The table covers 9 crystals of two elements. Its columns give the minimum optical phonon frequency, mean nearest-neighbour distance and maximum zone-centre phonon frequency without LO shift. Every value comes from a calculation with r2SCAN in the unnamed plane-wave code.

```
crystal,structure,min. optical phonon at Γ (cm⁻¹),mean nearest-neighbour distance (Å),"max. phonon at Γ, no LO shift (cm⁻¹)"
Cu3P,ReO3 type,-108,2.1704,440
ThSe2,Pnma,38,2.9907,201
ZnSb,Pbca,42,2.6602,196
MgS,P4_2/mnm,46,2.4312,368
Al7Sn,P4/mmm,94,2.8416,328
SnN3,R-3m,113,1.6766,1019
TiS2,Pca2_1,117,2.3686,402
Al3Ir2,P-3m1,133,2.4965,369
Ni3S2,R32,193,2.2367,357
```

Crystals with a higher maximum zone-centre phonon frequency without LO shift mostly have a smaller mean nearest-neighbour distance. Al3Ir2 is an exception. Its maximum zone-centre phonon frequency without LO shift is higher than that of Ni3S2, 369 cm⁻¹ against 357 cm⁻¹. Yet its mean nearest-neighbour distance is larger, 2.4965 Å against 2.2367 Å. ThSe2 has the largest mean nearest-neighbour distance in the table, at 2.9907 Å. SnN3 has the smallest, at 1.6766 Å. In the table, negative phonon frequencies stand for imaginary ones. An imaginary frequency means the structure is not stable in this form.